Formation energy and volume per atom of crystals that contain indium

For 8 crystals that contain indium, we calculated formation energy and volume per atom with PBE in CP2K. The results are in the table.

```
crystal	structure	formation energy (eV/atom)	volume per atom (Å³)
TiInO3	cubic perovskite	-2.0450	12.04
AlGa3InN5	Imm2	-0.5292	12.42
AlGaInN3	Cc	-0.5814	12.73
AlGaInAs3	P3m1	-0.3387	25.75
InSe	NiAs type	-0.4026	26.34
YAlInSb3	I4mm	-0.2886	28.12
In2AsP	R3m	-0.2530	28.24
GaInTe3	R32	-0.2733	31.57
```

Across the table, the volume per atom ranges from 12.04 Å³ for TiInO3 to 31.57 Å³ for GaInTe3. A larger volume per atom tends to go with a higher formation energy. Not all crystals follow this. AlGaInN3 has a larger volume per atom than AlGa3InN5, 12.73 Å³ against 12.42 Å³. Its formation energy, -0.5814 eV/atom, is still lower than the -0.5292 eV/atom of AlGa3InN5.